Calculated Poisson's ratio and maximum zone-centre phonon frequency without LO shift of crystals that contain antimony

The table below gathers 18 crystals that contain antimony and gives their Poisson's ratio and maximum zone-centre phonon frequency without LO shift, all calculated with MACE-MPA-0+D3(BJ) in MACE.

| crystal | structure | Poisson's ratio | max. phonon at Γ, no LO shift (cm⁻¹) |
|---|---|---|---|
| Li2NbSbO6 | R-3 | 0.2292 | 822 |
| LaIn2SbO6 | P-3m1 | 0.3295 | 588 |
| Al2GaBSb4 | Pm | 0.3242 | 442 |
| Al6SbAs5 | P3m1 | 0.3268 | 376 |
| In5Sb2As2P | Imm2 | 0.3393 | 315 |
| Ga4CdSb4S | R3m | 0.3172 | 305 |
| In2SbP | P-4m2 | 0.3457 | 288 |
| GaIn3Sb2As2 | P-4m2 | 0.3278 | 215 |
| GaSb | wurtzite | 0.2915 | 214 |
| Bi2Sb2Te5S | Pm | 0.2935 | 210 |
| GaIn3Sb4 | P-43m | 0.3246 | 198 |
| Sb4Te3Se3 | P-1 | 0.3048 | 185 |
| Bi2Sb2Te5S | C2/m | 0.2801 | 182 |
| InSb | zinc blende | 0.3325 | 180 |
| Bi2Sb2Te3Se3 | Pm | 0.2790 | 180 |
| BiSbTe2Se | P2_1/m | 0.2766 | 174 |
| Bi3Sb5 | R3m | 0.3361 | 133 |
| AgBiSbI | R3m | 0.3934 | 127 |

The highest Poisson's ratio in the table belongs to AgBiSbI, at 0.3934, while Li2NbSbO6 sits at the other end with 0.2292. In this set of crystals, the Poisson's ratio does not appear to depend in any clear way on the maximum zone-centre phonon frequency without LO shift.